Mean nearest-neighbour distance and maximum atomic spin moment of selected crystals that contain manganese

The mean nearest-neighbour distance and maximum atomic spin moment of 16 crystals that contain manganese were calculated with MS2, using VASP 6.6.1, and are collected in the table.

| crystal | mean nearest-neighbour distance (Å) | max. spin moment of an atom (μB) |
|---|---|---|
| MnTe (R-3m) | 2.8639 | 4.20 |
| MnAu (CsCl type) | 2.7603 | 4.09 |
| MnPt3 (Cu3Au type) | 2.7377 | 3.88 |
| MnGaSe2I (P2/m) | 2.6005 | 4.43 |
| MgMnTeSe (Pmm2) | 2.5905 | 4.32 |
| MnZn6 (Cmmm) | 2.5833 | 3.19 |
| MnS (R-3m) | 2.5655 | 4.29 |
| MnAl (P4/mmm) | 2.5585 | 1.88 |
| MnZn (CsCl type) | 2.5513 | 2.84 |
| MnAl (CsCl type) | 2.5314 | 1.88 |
| MnGaSe2Cl (P2/m) | 2.5296 | 4.51 |
| MnNi3 (Cu3Au type) | 2.4904 | 3.44 |
| MnGa4 (Im-3m) | 2.3789 | 1.30 |
| Ba2MnTeO6 (Fm-3m) | 2.1619 | 4.46 |
| Ba2MnWO6 (Fm-3m) | 2.1503 | 4.47 |
| Ba2MnMoO6 (Fm-3m) | 2.1448 | 4.43 |

The mean nearest-neighbour distance ranges from 2.1448 Å for Ba2MnMoO6 to 2.8639 Å for MnTe. No clear link between the mean nearest-neighbour distance and the maximum atomic spin moment can be seen here. With almost equal mean nearest-neighbour distances, 2.5655 Å for MnS and 2.5513 Å for MnZn, the two still differ clearly in maximum atomic spin moment (4.29 μB, 2.84 μB).